The table lists density of states near the Fermi level and maximum shift of a host atom for 11 nitrogen interstitials, all calculated with r2SCAN in the unnamed plane-wave code.

| crystal | crystal structure | defect | DOS within 0.4 eV of the Fermi level (states/eV per atom) | max. shift of a host atom (Å) |
|---|---|---|---|---|
| NbN | WC type | N interstitial, −0.5% biaxial strain in the (0001) plane, cell of 37 atoms | 0.13 | 0.62 |
| Pt8Si5Ge3 | Pm | N interstitial, cell of 33 atoms | 0.24 | 0.36 |
| Zr4CN3 | Pmmm | N interstitial, cell of 33 atoms | 0.27 | 0.21 |
| NbB2 | P6/mmm | N interstitial, cell of 25 atoms | 0.30 | 0.30 |
| Al | P6_3/mmc | N interstitial, cell of 49 atoms | 0.33 | 0.14 |
| ZrHfTi2N4 | I-4m2 | N interstitial, cell of 33 atoms | 0.36 | 0.63 |
| MoN | P6_3mc | N interstitial, cell of 33 atoms | 0.38 | 0.36 |
| AlNi | CsCl type | N interstitial, cell of 33 atoms | 0.38 | 0.40 |
| In2Co3S2 | R-3m | N interstitial, cell of 29 atoms | 0.45 | 0.55 |
| Hf3Ge2 | P4/mbm | N interstitial, cell of 31 atoms | 0.45 | 0.21 |
| ScNi2 | cubic Laves | N interstitial, cell of 25 atoms | 0.66 | 0.50 |

The density of states near the Fermi level and the maximum shift of a host atom did not follow each other in any clear way here. The highest density of states near the Fermi level was found for the N interstitial in ScNi2, at 0.66 states/eV per atom. The lowest density of states near the Fermi level was that of the N interstitial in NbN, at 0.13 states/eV per atom.